### Table of ionisation energy, minimum direct gap and electron affinity for films with (001) faces that contain oxygen

We ran HSE06 calculations in VASP 6.6.1 for 12 films with (001) faces that contain oxygen, and the table gives their ionisation energy, minimum direct gap and electron affinity. All structures used here come from a prior relaxation with PBEsol.

```
crystal        crystal structure                     film  ionisation energy (eV)  minimum direct gap (eV)  electron affinity (eV)
YNbO4(001)                  P2/c                   13.1 Å                   8.264                    5.108                   3.343
Zr3Se2O4(001)                  –   8 Å, Se at the surface                   6.321                    1.814                   4.704
HfTiTeO3(001)                  –   7 Å, Te at the surface                   5.370                    1.316                   4.265
KSbO2(001)                  C2/c                   11.5 Å                   5.159                    2.864                   2.295
La2O3(001)                 P-3m1                   12.1 Å                   6.430                    5.565                   1.094
Mg2Cd3O5(001)                  –  12 Å, Mg at the surface                   5.928                    2.618                   4.124
Ge2SnO6(001)                C2/c                   10.6 Å                   8.505                    2.875                   5.657
ZrGeO4(001)               I4_1/a                    7.9 Å                   8.701                    5.695                   3.074
HfO2(001)                 rutile                    9.6 Å                   7.168                    5.420                   1.748
TiO2(001)                 rutile                    5.9 Å                   7.847                    4.301                   3.561
LiGaO2(001)             I4_1/amd                    4.3 Å                   6.867                    2.960                   4.291
SiO2(001)               P4_32_12                    8.8 Å                   9.327                    5.340                   4.018
```

There is a tendency for the electron affinity to be smaller in crystals whose minimum direct gap is larger. Compare SiO2(001) with KSbO2(001). With 5.340 eV, SiO2(001) has a larger minimum direct gap than KSbO2(001) (2.864 eV), and still its electron affinity of 4.018 eV is larger than that of KSbO2(001), which is 2.295 eV. For KSbO2(001) and Ge2SnO6(001) the minimum direct gap is almost the same, 2.864 eV and 2.875 eV, but the electron affinities differ clearly, at 2.295 eV and 5.657 eV.